For 15 crystals that contain sodium, mean nearest-neighbour distance and band gap were calculated with r2SCAN in GPAW 26.7.0 and are tabulated below.

| crystal | mean nearest-neighbour distance (Å) | band gap (eV) |
|---|---|---|
| NaCSN (R3m) | 1.635 | 4.1 |
| KNa2ScF6 (Fm-3m) | 2.269 | 6.0 |
| K2NaYF6 (Fm-3m) | 2.345 | 7.3 |
| NaS4I (I4_1/amd) | 2.369 | 0.0 |
| Na3ClO (Pm-3m) | 2.424 | 2.7 |
| Na3NbS4 (I-43m) | 2.524 | 2.1 |
| KNa2SbS4 (I-42m) | 2.598 | 2.5 |
| Na2HgSnTe2S2 (Fmm2) | 2.614 | 0.3 |
| NaLi3Cl4 (Pm-3m) | 2.635 | 6.8 |
| NaMgP (P6_3mc) | 2.649 | 1.3 |
| NaAuS (P6_3/mmc) | 2.694 | 0.0 |
| NaAlSi (P4/nmm) | 2.747 | 0.0 |
| NaSbTeSe (P2/m) | 2.999 | 0.7 |
| NaHg2 (cubic Laves) | 3.195 | 0.0 |
| Na3Sb (Pmm2) | 3.257 | 0.0 |

A larger mean nearest-neighbour distance tends to go with a smaller band gap. Counter to this, the band gap of NaLi3Cl4 (6.8 eV) is larger than that of NaS4I (0.0 eV), although NaLi3Cl4 has the larger mean nearest-neighbour distance (2.635 Å against 2.369 Å). Extremes of mean nearest-neighbour distance: Na3Sb at 3.257 Å and NaCSN at 1.635 Å.